For 6 crystals of space group Cmmm that contain silicon, the density of states near the Fermi level and Fermi velocity were calculated with VASP at the SCAN level and are given in the table. The geometries were taken from earlier relaxations with PBEsol. The mean atomic mass depends only on the formula and is therefore not a calculated result.

```
crystal  DOS within 0.2 eV of the Fermi level (states/eV per atom)  mean Fermi velocity (×10⁵ m/s)  mean atomic mass (u)
TaSi                                                         0.398                            8.63                 104.5
NbSi                                                         0.495                            7.45                  60.5
HfSi                                                         0.381                            5.57                 103.3
TiSi                                                         0.508                            5.02                  38.0
ZrSi                                                         0.409                            4.98                  59.7
VSi                                                          0.652                            4.77                  39.5
```

- Crystals with a higher mean atomic mass mostly also have a higher Fermi velocity.
- One exception is HfSi. Its mean atomic mass is higher than that of NbSi (103.3 u against 60.5 u), but its Fermi velocity, 5.57 ×10⁵ m/s, is lower than that of NbSi, 7.45 ×10⁵ m/s.
- TaSi and HfSi differ little in mean atomic mass (104.5 u against 103.3 u) but clearly in Fermi velocity (8.63 ×10⁵ m/s against 5.57 ×10⁵ m/s).
- For VSi 4.77 ×10⁵ m/s, NbSi 7.45 ×10⁵ m/s, TaSi 8.63 ×10⁵ m/s, where only one element changes down its group, the Fermi velocity becomes larger at every step.